Below are PBE values of ionisation energy and band gap for 12 films with (11-20) faces, all calculated with VASP.

| crystal | crystal structure | film | ionisation energy (eV) | band gap (eV) |
|---|---|---|---|---|
| NaYF4(11-20) | R-3m | 3.9 Å | 8.331 | 6.6 |
| LiTaO3(11-20) | R-3 | 5.3 Å | 7.000 | 4.0 |
| ZnSnO3(11-20) | R3c | 10.7 Å | 6.961 | 0.8 |
| ZnS(11-20) | wurtzite | 3.8 Å | 6.307 | 3.1 |
| ZnBeO2(11-20) | P3m1 | 4.5 Å | 6.186 | 2.6 |
| CdHg2S3(11-20) | P3m1 | 8.5 Å | 5.744 | 1.0 |
| GaAlP2(11-20) | R3m | 5.8 Å | 5.580 | 0.6 |
| Ga2In2AsP3(11-20) | R3m | 10.2 Å | 5.095 | 1.0 |
| Si3Ge(11-20) | R3m | 3.9 Å, H-capped | 5.094 | 2.1 |
| Ga2AsN(11-20) | R3m | 5.4 Å | 4.922 | 0.3 |
| AlGaPN(11-20) | R3m | 8.7 Å | 4.638 | 0.3 |
| YScAlN3(11-20) | P3m1 | 4.8 Å | 3.461 | 0.7 |

In most cases, the higher the ionisation energy, the larger the band gap. The trend does not hold for ZnSnO3(11-20) and Si3Ge(11-20), among others: ZnSnO3(11-20) has the higher ionisation energy of the two (6.961 eV against 5.094 eV) but a smaller band gap (0.8 eV against 2.1 eV). The mean ionisation energy is 4.340 eV among the 3 crystals that contain nitrogen and 6.255 eV among the rest.